### Crystals that contain scandium: band gap and formation energy

Calculated values of band gap and formation energy follow for 10 crystals that contain scandium. Method: PBEsol. Program: SIESTA 5.4.2. The mean atomic mass is not a calculated result. It follows from the formula.

| crystal | mean atomic mass (u) | band gap (eV) | formation energy (eV/atom) |
|---|---|---|---|
| ScCoTe (P-43m) | 77.2 | 0.00 | −0.1991 |
| ScRh3B (Pm-3m) | 72.9 | 0.00 | −0.7653 |
| Y3Sc2N5 (R-3m) | 42.7 | 0.00 | −2.1833 |
| YScAl2N4 (Pmm2) | 30.5 | 0.71 | −1.7091 |
| ScAlN2 (I4_1/amd) | 25.0 | 0.82 | −1.8409 |
| Sc2AlInN4 (Cm) | 36.0 | 1.23 | −1.4604 |
| Sc2GaIn2N5 (R3m) | 45.9 | 1.65 | −0.9592 |
| BaSc2ZrO6 (I-42m) | 41.4 | 2.97 | −3.4089 |
| KScZr2O6 (Amm2) | 36.2 | 3.35 | −3.2805 |
| Sc2Ge2O7 (C2/m) | 31.6 | 4.00 | −2.5665 |

Crystals with a larger band gap mostly have a lower formation energy. Compare Sc2GaIn2N5 and Y3Sc2N5. Band gap: 1.65 eV and 0.00 eV. Formation energy: −0.9592 eV/atom and −2.1833 eV/atom. So Sc2GaIn2N5 has the larger band gap but the higher formation energy. Grouped by whether they contain oxygen: mean band gap is 3.44 eV for the 3 that do and 0.63 eV for those that do not.

PBEsol usually gives band gaps below the measured values.